# Films that contain aluminium: work function and density of states near the Fermi level

Here we collect calculated work function and density of states near the Fermi level for 20 films that contain aluminium. The calculations used PBE and were run in Quantum ESPRESSO. Before these calculations, the structures were relaxed with a different method, PBEsol.

```json
[
  {"crystal": "Al2NiCu2Sn(10-10)", "crystal structure": "–", "film": "7 Å, Sn at the surface", "work function (eV)": 4.3, "DOS within 0.2 eV of the Fermi level (states/eV per atom)": 0.307},
  {"crystal": "AlCu(110)", "crystal structure": "P4/mmm", "film": "18.0 Å", "work function (eV)": 4.5, "DOS within 0.2 eV of the Fermi level (states/eV per atom)": 0.339},
  {"crystal": "Al2Au5(311)", "crystal structure": "–", "film": "9 Å, Al at the surface", "work function (eV)": 4.6, "DOS within 0.2 eV of the Fermi level (states/eV per atom)": 0.370},
  {"crystal": "Al3Ag(111)", "crystal structure": "Cu3Au type", "film": "7.0 Å", "work function (eV)": 4.1, "DOS within 0.2 eV of the Fermi level (states/eV per atom)": 0.375},
  {"crystal": "AlIr2Si2(10-10)", "crystal structure": "P-3m1", "film": "10.7 Å", "work function (eV)": 4.9, "DOS within 0.2 eV of the Fermi level (states/eV per atom)": 0.376},
  {"crystal": "Al3NiCu2(10-10)", "crystal structure": "–", "film": "7 Å, Al at the surface", "work function (eV)": 4.3, "DOS within 0.2 eV of the Fermi level (states/eV per atom)": 0.401},
  {"crystal": "AlSb(110)", "crystal structure": "Cmcm", "film": "16.7 Å", "work function (eV)": 4.6, "DOS within 0.2 eV of the Fermi level (states/eV per atom)": 0.403},
  {"crystal": "TiAlCo2(110)", "crystal structure": "P4/mmm", "film": "8.3 Å", "work function (eV)": 4.5, "DOS within 0.2 eV of the Fermi level (states/eV per atom)": 0.452},
  {"crystal": "TiAl2(010)", "crystal structure": "–", "film": "12 Å, Al at the surface", "work function (eV)": 4.3, "DOS within 0.2 eV of the Fermi level (states/eV per atom)": 0.463},
  {"crystal": "AlNi(110)", "crystal structure": "CsCl type", "film": "18.2 Å", "work function (eV)": 4.7, "DOS within 0.2 eV of the Fermi level (states/eV per atom)": 0.469},
  {"crystal": "Al2NiRu(110)", "crystal structure": "P4/mmm", "film": "12.6 Å", "work function (eV)": 4.8, "DOS within 0.2 eV of the Fermi level (states/eV per atom)": 0.473},
  {"crystal": "MgAl2Cu(001)", "crystal structure": "–", "film": "7 Å, Al at the surface", "work function (eV)": 3.9, "DOS within 0.2 eV of the Fermi level (states/eV per atom)": 0.474},
  {"crystal": "AlMoB(001)", "crystal structure": "Cmcm", "film": "7.7 Å", "work function (eV)": 4.4, "DOS within 0.2 eV of the Fermi level (states/eV per atom)": 0.498},
  {"crystal": "AlIr(110)", "crystal structure": "CsCl type", "film": "6.3 Å", "work function (eV)": 5.0, "DOS within 0.2 eV of the Fermi level (states/eV per atom)": 0.502},
  {"crystal": "Al5Ru3Ge(10-10)", "crystal structure": "–", "film": "15 Å, Ge at the surface", "work function (eV)": 4.5, "DOS within 0.2 eV of the Fermi level (states/eV per atom)": 0.599},
  {"crystal": "Ti2Al3Ir(010)", "crystal structure": "–", "film": "12 Å, Ir at the surface", "work function (eV)": 4.1, "DOS within 0.2 eV of the Fermi level (states/eV per atom)": 0.708},
  {"crystal": "AlGaIrRu(110)", "crystal structure": "P4mm", "film": "8.5 Å", "work function (eV)": 4.8, "DOS within 0.2 eV of the Fermi level (states/eV per atom)": 0.735},
  {"crystal": "Zr2AlPt(001)", "crystal structure": "–", "film": "8 Å, Al at the surface", "work function (eV)": 4.2, "DOS within 0.2 eV of the Fermi level (states/eV per atom)": 0.911},
  {"crystal": "AlCoNi(11-20)", "crystal structure": "P3m1", "film": "6.5 Å", "work function (eV)": 4.3, "DOS within 0.2 eV of the Fermi level (states/eV per atom)": 1.067},
  {"crystal": "Ti3Al(10-10)", "crystal structure": "–", "film": "10 Å, Al at the surface", "work function (eV)": 4.6, "DOS within 0.2 eV of the Fermi level (states/eV per atom)": 1.258}
]
```

Of all the crystals listed, Ti3Al(10-10) has the highest density of states near the Fermi level, at 1.258 states/eV per atom. The lowest value belongs to Al2NiCu2Sn(10-10), at 0.307 states/eV per atom. For this set of crystals, the work function does not follow the density of states near the Fermi level in any obvious way.